# Crystals of space group Pm: calculated band gaps

This entry collects band gaps for 7 crystals of space group Pm. The values come from r2SCAN calculations carried out in VASP 6.6.1. All structures used here had previously been relaxed with PBE. Unlike the other columns, the mean atomic mass is fixed by the formula and was not calculated.

| crystal | band gap (eV) | mean atomic mass (u) |
|---|---|---|
| Hf2Ni2Si3Ge | 0.0 | 78.9 |
| FeCo2Ni2Ru | 0.0 | 65.4 |
| Si4Ge3C | 0.0 | 42.8 |
| ScAl2InN4 | 2.5 | 33.7 |
| Mg3Zn5O8 | 2.0 | 33.0 |
| Si5PbN8 | 1.9 | 32.8 |
| ZrSi5N8 | 3.0 | 24.6 |

Crystals with a higher mean atomic mass generally have a smaller band gap, though not without exception. ScAl2InN4 does not follow this pattern: its mean atomic mass is higher than that of Si5PbN8 (33.7 u against 32.8 u), yet its band gap is larger (2.5 eV against 1.9 eV). Crystals that contain nitrogen, of which there are 3, have a mean band gap of 2.5 eV. The rest average 0.5 eV.

Whether each of these crystals can actually be made is not settled by such calculations. Some are known only on paper.